The table below lists the mean nearest-neighbour distance, density, lattice parameter c and net spin moment per atom of 7 crystals of space group P-6m2 that contain sulfur, calculated with rVV10 in the unnamed plane-wave code. Whether each of these crystals can actually be prepared is not determined by calculations of this type, and several exist only on paper.

```
crystal    mean nearest-neighbour distance (Å)  density (g/cm³)    c (Å)  net moment per atom (μB)
ZrVTe2S2                                2.7055              5.6  13.7795                       0.1
TiTeS                                   2.6506              4.9  13.1063                       0.0
TaFeSe2S2                               2.4684              6.4  12.1854                       0.3
NbVS4                                   2.4484              3.9  12.1395                       0.2
VFeSe2S2                                2.4100              4.9  12.0797                       0.4
NbFeS4                                  2.4063              4.2  11.7184                       0.3
VCrS4                                   2.3457              3.7  12.0841                       0.1
```

Among these crystals, the net spin moment per atom is largest for VFeSe2S2 (0.4 μB) and smallest for TiTeS (0.0 μB). Crystals with a larger lattice parameter c tend to have a smaller net spin moment per atom, although the relation is not strict. Compared with VCrS4, TaFeSe2S2 has the larger lattice parameter c (12.1854 Å against 12.0841 Å) and nevertheless the larger net spin moment per atom (0.3 μB against 0.1 μB), contrary to the tendency. The mean net spin moment per atom is 0.3 μB for the 3 crystals that contain iron and 0.1 μB for those that do not.